We calculated the density of states near the Fermi level and formation energy of 10 crystals of two elements with revPBE in GPAW. The table collects the results.

| crystal | structure | DOS within 0.2 eV of the Fermi level (states/eV per atom) | formation energy (eV/atom) |
|---|---|---|---|
| Ta2Nb | P-3m1 | 1.36 | 0.00 |
| Nb3Sn | Cu3Au type | 1.05 | -0.07 |
| Mg3Sn | Cu3Au type | 0.41 | -0.13 |
| Ti2Ga | P6_3/mmc | 1.22 | -0.38 |
| Al2Pt | CdI2 type | 0.36 | -0.53 |
| Ga2Pt | antifluorite | 0.42 | -0.58 |
| NbP | rock salt | 0.77 | -0.62 |
| ScB2 | P6/mmm | 0.31 | -0.83 |
| ScSb | rock salt | 0.18 | -0.94 |
| ZrAs | P6_3/mmc | 0.33 | -1.15 |

As a tendency, a higher density of states near the Fermi level is found together with a higher formation energy. Compared with NbP, Mg3Sn has the higher formation energy (-0.13 eV/atom against -0.62 eV/atom), yet its density of states near the Fermi level is lower, at 0.41 states/eV per atom against 0.77 states/eV per atom.